### Crystals with the bcc structure: density of states near the Fermi level, volume per atom and Fermi velocity

Below are density of states near the Fermi level, volume per atom and Fermi velocity for 11 crystals with the bcc structure. They come from calculations with PBEsol+SOC, carried out in VASP.

| crystal | DOS within 0.2 eV of the Fermi level (states/eV per atom) | volume per atom (Å³) | mean Fermi velocity (×10⁵ m/s) |
|---|---|---|---|
| Zr | 1.68 | 21.8 | 4.2 |
| W | 0.41 | 15.6 | 8.1 |
| Rb | 0.89 | 86.2 | 7.3 |
| Ba | 1.24 | 58.0 | 3.7 |
| Ti | 2.15 | 16.5 | 3.1 |
| Ag | 0.28 | 16.7 | 13.6 |
| Ta | 1.37 | 17.6 | 5.9 |
| K | 0.75 | 70.8 | 8.1 |
| Hf | 1.77 | 21.1 | 4.0 |
| Li | 0.48 | 20.5 | 8.3 |
| Na | 0.46 | 36.3 | 10.6 |

Across these crystals, the density of states near the Fermi level does not follow the volume per atom in any obvious way. The largest volume per atom in the table belongs to Rb (86.2 Å³), the smallest to W (15.6 Å³). A pair close in volume per atom but not in density of states near the Fermi level is Ti and Ag: volume per atom 16.5 Å³ and 16.7 Å³, density of states near the Fermi level 2.15 states/eV per atom and 0.28 states/eV per atom.